**Computed values for crystals of space group P4/mmm that contain antimony: band gap and longitudinal speed of sound**

The table lists the band gap and longitudinal speed of sound of 7 crystals of space group P4/mmm that contain antimony. All values were calculated with r2SCAN in the unnamed plane-wave code.

| crystal | band gap (eV) | longitudinal speed of sound (km/s) |
|---|---|---|
| Gd4BiSbN4 | 0.000 | 2.979 |
| Gd4BiSbO4 | 0.000 | 3.809 |
| Y2BiSb | 0.000 | 4.041 |
| YCd4SbO4 | 0.330 | 4.425 |
| GaPb2SbO6 | 1.397 | 5.656 |
| Ba2GaSbO6 | 0.633 | 6.306 |
| Sr2GaSbO6 | 1.274 | 6.993 |

- Of these crystals, 3 contain gallium. Their mean band gap is 1.101 eV. For the others, it is 0.083 eV.
- Crystals with a larger band gap mostly have a higher longitudinal speed of sound as well. This is a tendency, not a strict rule.
- One exception is GaPb2SbO6 compared with Ba2GaSbO6: GaPb2SbO6 has the larger band gap of the two (1.397 eV against 0.633 eV), yet its longitudinal speed of sound is lower (5.656 km/s against 6.306 km/s).

Calculations of this kind do not show whether all of these crystals can be made. Some of them exist only on paper.